**Net spin moment per atom, formation energy, density and mean nearest-neighbour distance across a set of crystals of space group C2**

The table below lists the calculated net spin moment per atom, formation energy, density and mean nearest-neighbour distance of 15 crystals of space group C2, obtained with PBEsol in the unnamed plane-wave code.

| crystal | net moment per atom (μB) | formation energy (eV/atom) | density (g/cm³) | mean nearest-neighbour distance (Å) |
|---|---|---|---|---|
| Sr3Cu2PbO6 | 0.00 | -1.8436 | 6.69 | 2.122 |
| SrCu2Pb3O6 | 0.00 | -1.1806 | 8.81 | 2.137 |
| Li4VCO6 | 0.08 | -2.0436 | 2.68 | 1.661 |
| YTiTa2O8 | 0.08 | -3.0457 | 7.73 | 1.955 |
| LiVP3HO10 | 0.12 | -2.1276 | 2.20 | 1.526 |
| K4MoCO6 | 0.17 | -1.6392 | 2.99 | 1.914 |
| FePdSn3Pb | 0.25 | -0.1198 | 9.99 | 2.802 |
| FePdSn2Pb2 | 0.32 | -0.0455 | 10.79 | 2.827 |
| MnZnAl4Te8 | 0.36 | -0.3335 | 4.94 | 2.641 |
| FePdSnPb3 | 0.36 | 0.0154 | 11.56 | 2.870 |
| Fe2Cu2Te3S | 0.61 | 0.0148 | 6.42 | 2.303 |
| Co6AsP | 0.71 | -0.2335 | 8.78 | 2.230 |
| Fe2TeSO8F2 | 0.71 | -1.2714 | 4.02 | 1.741 |
| Fe5NiC2 | 1.08 | 0.0190 | 7.86 | 1.876 |
| FeNi | 1.60 | -0.0069 | 8.79 | 2.453 |

Broadly, crystals with a larger net spin moment per atom also tend to have a higher formation energy. Not every crystal follows this pattern. Compare Fe2TeSO8F2 and FePdSn2Pb2, whose net spin moment per atom values are 0.71 μB and 0.32 μB, respectively. Although the net spin moment per atom of Fe2TeSO8F2 is larger, its formation energy (-1.2714 eV/atom) is lower than that of FePdSn2Pb2 (-0.0455 eV/atom). Of the crystals in the table, 7 contain iron. Their mean net spin moment per atom is 0.70 μB, against 0.19 μB for the others.